The band gaps listed here for 8 crystals that contain silicon are calculated values. We obtained them with LDA in CP2K. The crystal structures were relaxed beforehand with a different method, PBEsol. The column with the mean atomic mass was not calculated. It is simply worked out from the chemical formula.

| crystal | mean atomic mass (u) | band gap (eV) |
|---|---|---|
| SiGe2C (P3m1) | 46.3 | 0.000 |
| Ca2SiO4 (Pnma) | 24.6 | 4.069 |
| Si2Ge3SnN8 (Pm) | 36.1 | 2.383 |
| NaYSi2O6 (P4/mmm) | 26.4 | 3.756 |
| V6NiSi (Pm-3) | 49.1 | 0.000 |
| Ti3SiO8 (C2) | 25.0 | 3.318 |
| Ni8Si7Ge (Cm) | 46.2 | 0.000 |
| FeMoSi2 (P2_1) | 52.0 | 0.000 |

The mean band gap is 3.714 eV among the 3 crystals that contain oxygen and 0.477 eV among the others. Across the table, a larger band gap tends to go with a lower mean atomic mass. NaYSi2O6 and Ti3SiO8 go against this tendency. NaYSi2O6 has the larger band gap of the two (3.756 eV against 3.318 eV), yet its mean atomic mass (26.4 u) is higher than that of Ti3SiO8 (25.0 u).